Here we look at 12 crystals that contain iron. Their density and net spin moment per atom were calculated with revTPSS, using VASP, and are given in the table.

| crystal | density (g/cm³) | net moment per atom (μB) |
|---|---|---|
| Fe3Co2Pd (P4/mmm) | 9.16 | 2.1 |
| Fe3Co2Pt (P4/mmm) | 11.18 | 2.1 |
| Fe3As (Cu3Au type) | 8.29 | 2.0 |
| Fe3RhN (Pm-3m) | 8.55 | 1.8 |
| MnFe2Ni9 (P-3m1) | 8.99 | 1.2 |
| MnFe7B4 (Cmm2) | 7.71 | 1.2 |
| FeNi2O4 (spinel) | 5.71 | 0.3 |
| Fe2CoNiB4 (Pm) | 7.37 | 0.2 |
| FeHO2 (C2/c) | 4.08 | 0.0 |
| FeSbO3 (R3m) | 5.79 | 0.0 |
| LaFeO3 (R3m) | 6.67 | 0.0 |
| CaFeSO (Cmc2_1) | 3.53 | 0.0 |

- Looking at the density, the two ends are Fe3Co2Pt (11.18 g/cm³) and CaFeSO (3.53 g/cm³).
- Most of the time, the crystals whose net spin moment per atom is larger are also the ones whose density is higher.
- One case that goes against this is Fe3As compared with MnFe2Ni9. With a net spin moment per atom of 2.0 μB against 1.2 μB, Fe3As has the larger net spin moment per atom, but its density of 8.29 g/cm³ is lower than the 8.99 g/cm³ of MnFe2Ni9.